The table below lists the calculated band gaps of 10 crystals that contain barium, obtained with r2SCAN in VASP. The mean atomic mass is not a calculated result: it follows directly from the formula.

```json
[
  {"crystal": "Ba6SiGeO10", "structure": "I-42m", "mean atomic mass (u)": 60.3, "band gap (eV)": 3.9},
  {"crystal": "Ba2SrWO6", "structure": "R-3", "mean atomic mass (u)": 64.2, "band gap (eV)": 3.4},
  {"crystal": "BaH2", "structure": "P6_3/mmc", "mean atomic mass (u)": 46.4, "band gap (eV)": 2.3},
  {"crystal": "BaZrTiSnO6", "structure": "P4mm", "mean atomic mass (u)": 49.1, "band gap (eV)": 1.5},
  {"crystal": "Ba3BiN", "structure": "P6_3/mmc", "mean atomic mass (u)": 127.0, "band gap (eV)": 1.1},
  {"crystal": "Ba2PbBiO6", "structure": "C2/m", "mean atomic mass (u)": 78.7, "band gap (eV)": 0.0},
  {"crystal": "BaPd2Bi2", "structure": "P4/mmm", "mean atomic mass (u)": 153.6, "band gap (eV)": 0.0},
  {"crystal": "BaMo6S8", "structure": "R-3", "mean atomic mass (u)": 64.6, "band gap (eV)": 0.0},
  {"crystal": "BaNi2As2", "structure": "I4/mmm", "mean atomic mass (u)": 80.9, "band gap (eV)": 0.0},
  {"crystal": "BaCo2As2", "structure": "I4/mmm", "mean atomic mass (u)": 81.0, "band gap (eV)": 0.0}
]
```

Next, set mean atomic mass against band gap. On the whole, the crystals with a higher mean atomic mass are those with a smaller band gap. Compare Ba3BiN with Ba2PbBiO6. With 127.0 u against 78.7 u, Ba3BiN has the higher mean atomic mass, and still its band gap is larger: 1.1 eV against 0.0 eV. Splitting the table helps. For the 4 crystals that contain oxygen, the mean band gap is 2.2 eV, and for the remaining ones it is 0.6 eV.